### Density and mean nearest-neighbour distance in a set of crystals of space group I-4m2 that contain selenium

Below are the density and mean nearest-neighbour distance of 10 crystals of space group I-4m2 that contain selenium. They were calculated with PBE. The program was VASP. Mean atomic mass comes directly from the formula. The calculations do not produce it.

| crystal | density (g/cm³) | mean nearest-neighbour distance (Å) | mean atomic mass (u) |
|---|---|---|---|
| Hg5Te3Se2 | 7.4 | 2.80 | 154 |
| Zn5Te3Se2 | 5.3 | 2.58 | 87 |
| Cd5Te3Se2 | 5.5 | 2.78 | 110 |
| Cd5Se3S2 | 5.1 | 2.62 | 86 |
| ScBSe3 | 4.7 | 2.33 | 59 |
| Ga2GeTe2Se2 | 5.8 | 2.73 | 89 |
| CdHg4Se5 | 7.1 | 2.71 | 131 |
| ZrHfSe4 | 6.0 | 2.66 | 98 |
| Zn3Te2Se | 5.3 | 2.59 | 88 |
| Cd2PbSe2S | 5.4 | 2.69 | 104 |

Crystals with a larger mean nearest-neighbour distance mostly have a higher mean atomic mass as well. Ga2GeTe2Se2 and Cd2PbSe2S form an exception. Ga2GeTe2Se2 has the larger mean nearest-neighbour distance of the two, with 2.73 Å against 2.69 Å. Its mean atomic mass, however, is lower, with 89 u against 104 u. PBE usually gives volumes slightly larger than measured. Its densities are therefore slightly too low.